Results for niobium vacancies in crystals that contain niobium: maximum shift of a host atom, outward shift of the neighbours and density of states near the Fermi level

I ran PBE calculations in the unnamed plane-wave code for 8 niobium vacancies in crystals that contain niobium, and the table gives their maximum shift of a host atom, outward shift of the neighbours and density of states near the Fermi level.

| crystal | crystal structure | defect | max. shift of a host atom (Å) | mean outward shift of neighbours (Å) | DOS within 0.4 eV of the Fermi level (states/eV per atom) |
|---|---|---|---|---|---|
| NbC | NiAs type | Nb vacancy, cell of 35 atoms | 0.07 | 0.043 | 0.468 |
| Nb2AsP | Imm2 | Nb vacancy (next to 4 As and 2 P), +2% biaxial strain in the (001) plane, cell of 35 atoms | 0.08 | −0.043 | 0.450 |
| TaNb3AsP3 | Pmm2 | Nb vacancy (next to 4 As and 2 P), cell of 31 atoms | 0.08 | −0.066 | 0.428 |
| Nb2CrWN2 | P4mm | Nb vacancy (site 2 of 2), cell of 23 atoms | 0.08 | 0.052 | 0.456 |
| NbMo | Cmmm | Nb vacancy, cell of 31 atoms | 0.10 | −0.062 | 0.784 |
| TaNb2VC3 | R3m | Nb vacancy (3-fold site), cell of 27 atoms | 0.14 | 0.002 | 0.485 |
| TiNb | Cmmm | Nb vacancy, cell of 31 atoms | 0.21 | −0.184 | 1.644 |
| TaNb3P4 | Pm | Nb vacancy (site 2 of 3), cell of 31 atoms | 1.37 | −0.488 | 0.582 |

The maximum shift of a host atom and the outward shift of the neighbours tend to move in opposite directions in this set. The Nb vacancy in TaNb2VC3 does not follow this: its maximum shift of a host atom is larger than that of the Nb vacancy in TaNb3AsP3 (0.14 Å against 0.08 Å), yet its outward shift of the neighbours is larger (0.002 Å against −0.066 Å). Averaged over the 3 crystals that contain tantalum, the maximum shift of a host atom is 0.53 Å. For the rest it is 0.11 Å.